The following lattice parameter a and density of states at the Fermi level of 6 crystals of space group I-4m2 come from calculations I ran in GPAW 26.7.0 with PBE. Unlike the other columns, the mean atomic mass is fixed by the formula.

| crystal | mean atomic mass (u) | a (Å) | DOS at the Fermi level (states/eV per atom) |
|---|---|---|---|
| InSb | 118.3 | 5.9487 | 0.4 |
| In2CdSe4 | 94.0 | 5.7377 | 0.3 |
| GaGeBiSe4 | 95.3 | 5.7068 | 0.3 |
| HfCoPtSi2 | 97.7 | 3.8262 | 0.6 |
| HfCoPdSi2 | 80.0 | 3.8166 | 0.6 |
| HfVCoSi2 | 68.9 | 3.7600 | 0.7 |

- The 3 crystals that contain silicon have a mean density of states at the Fermi level of 0.6 states/eV per atom, against 0.3 states/eV per atom for the others.
- Crystals with a larger lattice parameter a mostly have a lower density of states at the Fermi level.
- The tendency does not hold for InSb and GaGeBiSe4. Although InSb has the larger lattice parameter a, 5.9487 Å compared with 5.7068 Å, its density of states at the Fermi level of 0.4 states/eV per atom is higher than the 0.3 states/eV per atom of GaGeBiSe4.